I used GPAW with PBE to calculate the minimum direct gap, formation energy and mean nearest-neighbour distance for 8 crystals of four elements. The table gives the values I obtained. I added the mean atomic mass for comparison. It is taken from the formula and is not an output of the calculations.

| crystal | mean atomic mass (u) | minimum direct gap (eV) | formation energy (eV/atom) | mean nearest-neighbour distance (Å) |
|---|---|---|---|---|
| Cs2CuAsCl6 (Fm-3m) | 62 | 1.41 | -1.213 | 2.779 |
| Mg2TiSnO6 (P4mm) | 31 | 2.68 | -2.224 | 1.934 |
| InCdS2Br (C2/m) | 74 | 1.49 | -0.662 | 2.652 |
| Zn2Cd3HgS6 (P3m1) | 72 | 0.76 | -0.605 | 2.463 |
| ZnIn4CdO8 (F-43m) | 55 | 1.05 | -1.458 | 2.152 |
| Cs2LiLaCl6 (P4/mmm) | 62 | 3.47 | -2.151 | 2.910 |
| NaGe2BiP4 (I-4) | 63 | 0.55 | 0.007 | 2.459 |
| InTl2AgCl6 (P-3m1) | 84 | 2.78 | -0.983 | 2.710 |

Crystals with a higher formation energy mostly have a higher mean atomic mass as well, though this is a tendency and not a strict rule. I noticed at least one case that does not fit. With 0.007 eV/atom, the formation energy of NaGe2BiP4 is higher than the -0.983 eV/atom of InTl2AgCl6, but the mean atomic mass of NaGe2BiP4 is lower, at 63 u against 84 u. The formation energy ranges from -2.224 eV/atom for Mg2TiSnO6 to 0.007 eV/atom for NaGe2BiP4.